# Point defects in crystals that contain calcium: change in volume per atom and gap between filled and empty levels

We consider 16 point defects in crystals that contain calcium. Their change in volume per atom and gap between filled and empty levels were calculated with VASP at the r2SCAN level and are listed below.

```
crystal      crystal structure                      defect  change in volume (%)  gap between filled and empty levels (eV)
CaCd2C3N6                 C2/m                     8.33% O                  2.96                                      0.00
CaMgF4                  P4/mmm  Ag-doped, cell of 24 atoms                 −0.46                                      0.00
CaAs2O6                  P-31m  Ge-doped, cell of 27 atoms                  0.57                                      0.00
CaB2S4                    Cccm  Sc-doped, cell of 42 atoms                 −1.73                                      0.26
CaMoO4                  I4_1/a                     12.5% N                  1.63                                      1.00
CaCrF4                  I4/mcm   O-doped, cell of 24 atoms                 −2.32                                      1.06
CaZn2P2                  P-3m1  Ge-doped, cell of 30 atoms                  0.71                                      0.00
Ca3LiMgB3N6               R-3m   O-doped, cell of 28 atoms                  0.34                                      0.54
CaCl2                     Pnnm  Te-doped, cell of 24 atoms                  2.32                                      1.15
CaZn3O4                   Amm2                       25% N                  2.84                                      0.41
CaB6                     Pm-3m                     4.17% C                 −1.90                                      0.00
CaBi2O4                   Imma  Sb-doped, cell of 28 atoms                 −0.48                                      2.05
CaSiO3        cubic perovskite  Bi-doped, cell of 40 atoms                  9.10                                      0.00
CaMgC2O6                   R-3  Al-doped, cell of 40 atoms                  1.89                                      0.38
Ca2NbBiO6                 Amm2  Pb-doped, cell of 40 atoms                 −0.83                                      3.42
CaH2CClO3                 C2/m  Br-doped, cell of 32 atoms                  1.43                                      3.89
```

The change in volume per atom does not follow the gap between filled and empty levels in any evident way here.